The table below lists the band gap and mean nearest-neighbour distance of 10 crystals that contain silicon, calculated with PBEsol in VASP.

```json
[
  {"crystal": "SiC2N4", "structure": "I-42d", "band gap (eV)": 2.46, "mean nearest-neighbour distance (Å)": 1.5236},
  {"crystal": "SiBi12O20", "structure": "I23", "band gap (eV)": 2.34, "mean nearest-neighbour distance (Å)": 2.0467},
  {"crystal": "Zr2HfSiO8", "structure": "Pmm2", "band gap (eV)": 1.76, "mean nearest-neighbour distance (Å)": 1.9830},
  {"crystal": "TiPdSi", "structure": "half-Heusler", "band gap (eV)": 0.82, "mean nearest-neighbour distance (Å)": 2.5160},
  {"crystal": "Si3P4", "structure": "P-43m", "band gap (eV)": 0.17, "mean nearest-neighbour distance (Å)": 2.2760},
  {"crystal": "Ti3MoSi2Ge2", "structure": "Pmm2", "band gap (eV)": 0.00, "mean nearest-neighbour distance (Å)": 2.6249},
  {"crystal": "Ti2NbVSi4", "structure": "Pmmm", "band gap (eV)": 0.00, "mean nearest-neighbour distance (Å)": 2.5377},
  {"crystal": "ThNi2Si2", "structure": "I4/mmm", "band gap (eV)": 0.00, "mean nearest-neighbour distance (Å)": 2.4769},
  {"crystal": "Si3C", "structure": "R3m", "band gap (eV)": 0.00, "mean nearest-neighbour distance (Å)": 2.0123},
  {"crystal": "CaMnSi", "structure": "P4/nmm", "band gap (eV)": 0.00, "mean nearest-neighbour distance (Å)": 2.5682}
]
```

As a rule, the band gap goes down as the mean nearest-neighbour distance goes up, though not in every case. TiPdSi does not fit this tendency. Its mean nearest-neighbour distance is larger than that of Si3C (2.5160 Å against 2.0123 Å), yet its band gap is larger (0.82 eV against 0.00 eV). Take SiBi12O20 and Si3C: their mean nearest-neighbour distance hardly differs (2.0467 Å versus 2.0123 Å), yet their band gap is 2.34 eV and 0.00 eV.